### Computed distance to the site's neighbours, density of states near the Fermi level and change in volume per atom of selected point defects in crystals that contain aluminium

The table lists the distance to the site's neighbours, density of states near the Fermi level and change in volume per atom of 9 point defects in crystals that contain aluminium, calculated with r2SCAN in GPAW.

| crystal | crystal structure | defect | mean distance to neighbours (Å) | DOS within 0.4 eV of the Fermi level (states/eV per atom) | change in volume (%) |
|---|---|---|---|---|---|
| LiAlGe | half-Heusler | As-doped, cell of 48 atoms | 2.6401 | 0.1 | −0.19 |
| Al2CuIr | P4/mmm | 25% Zn | 2.5937 | 0.3 | −0.16 |
| NbAlRu2 | Heusler | Ta-doped, cell of 32 atoms | 2.6657 | 0.1 | −0.02 |
| Al6CuPt2 | P-3m1 | 16.7% Ge | 2.7926 | 0.3 | 0.06 |
| CaAl2 | cubic Laves | 25% La | 3.3708 | 0.5 | 1.49 |
| Ta3AlC2 | P6_3/mmc | 25% Cd | 3.0791 | 0.3 | 1.56 |
| Al2Cu | I4/mcm | 12.5% Pt | 2.5770 | 0.3 | 1.58 |
| Nb2AlC | P6_3/mmc | 25% Cd | 3.0972 | 0.4 | 2.46 |
| V2AlC | P6_3/mmc | 25% Cl | 2.5302 | 0.6 | 5.08 |

The largest change in volume per atom in the table is found for V2AlC with 25% Cl, with 5.08 %. The smallest change in volume per atom is that of As-doped LiAlGe, with −0.19 %. Crystals with a larger change in volume per atom tend to have a higher density of states near the Fermi level, although not without exception. An exception is Al2Cu with 12.5% Pt: its change in volume per atom is larger than that of CaAl2 with 25% La (1.58 % against 1.49 %), yet its density of states near the Fermi level is lower (0.3 states/eV per atom against 0.5 states/eV per atom).